# Computed energy above the bulk and electron affinity for a set of sheets that contain lead

For 16 sheets that contain lead, the energy above the bulk and electron affinity were calculated with rev-vdW-DF2 in Quantum ESPRESSO 7.5 and are given in the table.

| crystal | form | energy above the bulk (J/m²) | electron affinity (eV) |
|---|---|---|---|
| BaSn2PbF8 | 2 layers | 0.4 | 2.16 |
| Sn2PbO3 | single layer | 0.4 | 2.47 |
| GePbO2 | 2 layers | 0.3 | 2.72 |
| SnPb2O3 | 2 layers | 0.3 | 2.84 |
| CdPb3O4 | 2 layers | 0.3 | 2.92 |
| PbC2O4 | 2 layers | 0.6 | 2.98 |
| PbHClO | 2 layers | 0.5 | 3.19 |
| PbI2 | 4 layers | 0.2 | 4.06 |
| CdPbBr4 | single layer | 0.2 | 4.13 |
| GePbS3 | 2 layers | 0.4 | 4.23 |
| PbIF | single layer | 0.2 | 4.43 |
| SnPbBr4 | single layer | 0.2 | 4.43 |
| PbBrF | 2 layers | 0.4 | 4.50 |
| HgPbTe2 | single layer | 0.3 | 4.93 |
| PbBi2Se4 | single layer | 0.3 | 5.25 |
| V2PbO6 | single layer | 0.7 | 5.46 |

Electron affinity does not follow energy above the bulk in any clear way across these crystals. Of all entries, V2PbO6 has the largest electron affinity, at 5.46 eV, and BaSn2PbF8 the smallest, at 2.16 eV. Mean electron affinity: 2.98 eV for the 4 crystals that contain tin, 4.07 eV for the rest.